Calculated with r2SCAN in the unnamed plane-wave code, the distance to the site's neighbours and change in volume per atom of 14 point defects in crystals that contain oxygen are collected in the table below.

| crystal | crystal structure | defect | mean distance to neighbours (Å) | change in volume (%) |
|---|---|---|---|---|
| RuO2 | P4_2/mnm | Mo-doped, cell of 24 atoms | 1.936 | 1.3 |
| SiO2 | P4_2/mnm | Se-doped, cell of 24 atoms | 1.962 | 6.0 |
| MgZn5O6 | Cm | 6.67% Fe | 1.981 | 0.4 |
| YCuO2 | R-3m | S-doped, cell of 52 atoms | 2.012 | 1.6 |
| TaGa2SbO8 | Cmmm | Sn-doped, cell of 48 atoms | 2.050 | 1.7 |
| Cu2GeO4 | I4_1/amd | Au-doped, cell of 28 atoms | 2.080 | 6.0 |
| Ca2Ga2O5 | Ima2 | 12.5% Cd | 2.134 | 2.0 |
| Sr4SnO6 | R-3c | Sb-doped, cell of 44 atoms | 2.158 | 0.8 |
| In2Si2O7 | Fd-3m | Pb-doped, cell of 44 atoms | 2.200 | 1.4 |
| La4Zr3HfO14 | R-3m | F-doped, cell of 44 atoms | 2.255 | −0.1 |
| HfTi2VO8 | Cmm2 | Bi-doped, cell of 24 atoms | 2.291 | 10.6 |
| PbTiO3 | P4mm | Si-doped, cell of 30 atoms | 2.422 | 7.6 |
| Sr2NiTeO6 | I4/m | La-doped, cell of 50 atoms | 2.623 | 0.9 |
| SrTiO3 | cubic perovskite | Sc-doped, cell of 40 atoms | 2.665 | −1.0 |

Change in volume per atom ranges from −1.0 % for Sc-doped SrTiO3 to 10.6 % for Bi-doped HfTi2VO8. No clear relation between change in volume per atom and distance to the site's neighbours can be seen in this table. Averaged over the 3 crystals that contain titanium, the change in volume per atom is 5.7 %. For the rest it is 2.0 %.